### Lattice parameter a, density and density of states near the Fermi level for crystals of space group Pmm2 that contain molybdenum

Here we look at 6 crystals of space group Pmm2 that contain molybdenum. Their lattice parameter a, density and density of states near the Fermi level were calculated with LDA, using SIESTA 5.4.2, and are collected in the table. Unlike the other columns, the mean atomic mass comes straight from the formula and not from the calculations.

| crystal | a (Å) | density (g/cm³) | DOS within 0.2 eV of the Fermi level (states/eV per atom) | mean atomic mass (u) |
|---|---|---|---|---|
| TiNbVMoSi4 | 3.088 | 5.9 | 0.53 | 50.0 |
| WMoN2 | 2.835 | 12.9 | 0.50 | 77.0 |
| NbMoC2 | 2.826 | 8.3 | 0.62 | 53.2 |
| TiMoN2 | 2.740 | 7.5 | 0.09 | 43.0 |
| AgPt2IrMo4 | 2.713 | 15.1 | 0.68 | 134.3 |
| AgPtMo2 | 2.699 | 13.7 | 0.59 | 123.7 |

On the whole, the density decreases as the lattice parameter a increases. Not every pair follows this. Although WMoN2 has a larger lattice parameter a than TiMoN2 (2.835 Å against 2.740 Å), its density is higher (12.9 g/cm³ against 7.5 g/cm³).

As a rule, LDA underestimates volumes slightly and therefore overestimates densities slightly.